## Table of band gap, ionisation energy and electron affinity across films with (11-20) faces

Using SCAN in VASP, we computed the band gap, ionisation energy and electron affinity of 9 films with (11-20) faces. The table summarizes what came out. Structural relaxation was done separately, with r2SCAN, ahead of the calculations reported here.

\begin{tabular}{lrrrrr}
\hline
crystal & crystal structure & film & band gap (eV) & ionisation energy (eV) & electron affinity (eV) \\
\hline
Cs2O(11-20) & R-3m & 8.2 Å & 1.008 & 2.0 & 1.02 \\
KSn2AsBr2(11-20) & P-6m2 & 8.3 Å & 0.767 & 4.3 & 3.50 \\
LaLuO3(11-20) & P3m1 & 7.5 Å & 3.233 & 4.3 & 1.10 \\
NaBeAs(11-20) & P6\_3/mmc & 7.6 Å & 2.029 & 4.7 & 2.72 \\
KYS2(11-20) & R-3m & 8.1 Å & 2.903 & 4.9 & 2.01 \\
AlGa2Sb2As(11-20) & P3m1 & 6.4 Å & 0.293 & 5.0 & 4.74 \\
Al3Ga2As5(11-20) & R3m & 6.0 Å & 0.550 & 5.5 & 4.92 \\
CdTe(11-20) & wurtzite & 9.2 Å & 1.905 & 5.6 & 3.73 \\
ZnHgTeSe(11-20) & P3m1 & 6.5 Å & 1.531 & 5.7 & 4.18 \\
\hline
\end{tabular}

The largest band gap in the table belongs to LaLuO3(11-20), and the smallest band gap belongs to AlGa2Sb2As(11-20). In most rows, a larger electron affinity is paired with a smaller band gap. Treat this as a tendency, not a rule. A counterexample: NaBeAs(11-20) (electron affinity 2.72 eV, band gap 2.029 eV) and Cs2O(11-20) (electron affinity 1.02 eV, band gap 1.008 eV). The electron affinity of NaBeAs(11-20) is larger, yet its band gap is larger. ZnHgTeSe(11-20) and KSn2AsBr2(11-20) are a further exception. The electron affinity is larger for ZnHgTeSe(11-20) (4.18 eV) than for KSn2AsBr2(11-20) (3.50 eV), but the band gap does not follow, since 1.531 eV for ZnHgTeSe(11-20) is larger than 0.767 eV for KSn2AsBr2(11-20). For the 4 crystals that contain arsenic, the mean band gap comes to 0.910 eV. For all others it comes to 2.116 eV.